We calculated band gaps for 14 crystals of space group Fm-3m. The method was LDA and the program was ABINIT. The results are collected in the table below. The atomic positions and cell shapes had already been relaxed with PBEsol. The present calculations start from those structures. Unlike the other columns, the mean atomic mass was not computed. It is simply read off from the formula.

| crystal | band gap (eV) | mean atomic mass (u) |
|---|---|---|
| SrCaTi2O6 | 1.84 | 31.9 |
| Ca2AlSbO6 | 2.62 | 32.5 |
| Mg2HfTiO6 | 1.17 | 37.1 |
| Cs2LiIrC6N6 | 5.10 | 38.8 |
| Sr2AlSbO6 | 2.13 | 42.0 |
| Cs2CrF6 | 0.00 | 48.0 |
| Cs2MnF6 | 2.28 | 48.3 |
| Ba2TiSnO6 | 2.93 | 53.7 |
| Rb2SnCl6 | 2.25 | 55.8 |
| Rb2TeCl6 | 2.39 | 56.8 |
| Ba2TiPbO6 | 1.46 | 62.6 |
| Cs2PtF6 | 2.62 | 63.9 |
| Cs2SnCl6 | 2.41 | 66.4 |
| Cs3Sb | 0.70 | 130.1 |

The band gap does not follow the mean atomic mass in any obvious way. Neither one rises or falls with the other across the table. The largest band gap in this set belongs to Cs2LiIrC6N6, and the smallest band gap belongs to Cs2CrF6. Their values are 5.10 eV and 0.00 eV. A useful pair is Cs2CrF6 and Cs2MnF6. Their mean atomic mass is almost equal (48.0 u and 48.3 u), but the band gap is 0.00 eV for Cs2CrF6 and 2.28 eV for Cs2MnF6.